The 7 point defects in crystals that contain silicon below are listed with their distance to the site's neighbours and gap between filled and empty levels, computed by HISS in the unnamed code.

```
crystal   crystal structure                      defect  mean distance to neighbours (Å)  gap between filled and empty levels (eV)
SiO2                 rutile                    12.5% Se                           1.9396                                       4.8
Si2N2O               Cmc2_1  Nb-doped, cell of 40 atoms                           1.9482                                       3.0
Si3N4                P6_3/m  Pt-doped, cell of 42 atoms                           1.9724                                       2.3
SiC                  P6_3mc  Nb-doped, cell of 32 atoms                           2.0346                                       0.0
In2Si2O7               C2/m  As-doped, cell of 44 atoms                           2.2002                                       2.6
SiGe9                   I-4  Sn-doped, cell of 40 atoms                           2.5744                                       1.1
WSi2                 P6_222                    16.7% Sn                           2.7034                                       0.3
```

A larger distance to the site's neighbours mostly goes with a smaller gap between filled and empty levels in these crystals. An exception is Sn-doped SiGe9: its distance to the site's neighbours is larger than that of Nb-doped SiC (2.5744 Å against 2.0346 Å), yet its gap between filled and empty levels is larger (1.1 eV against 0.0 eV).